The table lists the density, formation energy and mean nearest-neighbour distance of 15 crystals that contain tungsten, calculated at the r2SCAN level with the unnamed plane-wave code. Unlike the other columns, the mean atomic mass is determined by the formula alone and not by the calculations.

```
crystal    structure  density (g/cm³)  formation energy (eV/atom)  mean atomic mass (u)  mean nearest-neighbour distance (Å)
WGe2          P6_222             12.1                       0.221                109.70                               2.6488
Ti2W3           Fmmm             13.4                      -0.006                129.45                               2.7271
W2N            P-31m             17.2                      -0.048                127.23                               2.0676
CrAlWC        P6_3mc              9.4                      -0.055                 68.71                               2.1751
Nb4WSi5         R-3m              6.9                      -0.067                 69.59                               2.5425
TaAl5CuW      P4/mmm              7.8                      -0.185                 70.41                               2.6670
Nb5WSi4       P4/mmm              8.0                      -0.230                 76.07                               2.7369
TaW2MoC4        Pmm2             13.5                      -0.248                 86.58                               2.1882
CrWN2             R3             12.0                      -0.364                 65.96                               2.0695
NbWSi4        P4/mmm              7.7                      -0.374                 64.85                               2.6322
Nb2CrWN2        P4mm             10.6                      -0.840                 74.94                               2.1216
Hf5WMo2N8         Pm             12.8                      -1.252                 86.27                               2.2102
NaWO2           R-3m              9.7                      -1.693                 59.71                               2.1780
W2SO5           P4mm              5.5                      -1.929                 59.97                               1.8701
WMoO4        P-42_1m              8.6                      -2.090                 57.30                               1.9789
```

A higher formation energy is, for the most part, accompanied by a higher mean atomic mass. One departure from the trend concerns CrAlWC and Hf5WMo2N8: the formation energy of CrAlWC is higher (-0.055 eV/atom versus -1.252 eV/atom), yet its mean atomic mass (68.71 u) is lower than that of Hf5WMo2N8 (86.27 u). The 3 crystals that contain oxygen have a mean formation energy of -1.904 eV/atom, compared with -0.287 eV/atom for the remaining entries. Of all entries, WGe2 shows the highest formation energy, 0.221 eV/atom, whereas the formation energy of WMoO4, -2.090 eV/atom, is the lowest. Calculations of this sort leave open whether all the crystals can be produced, as some of them have not been realised beyond theory.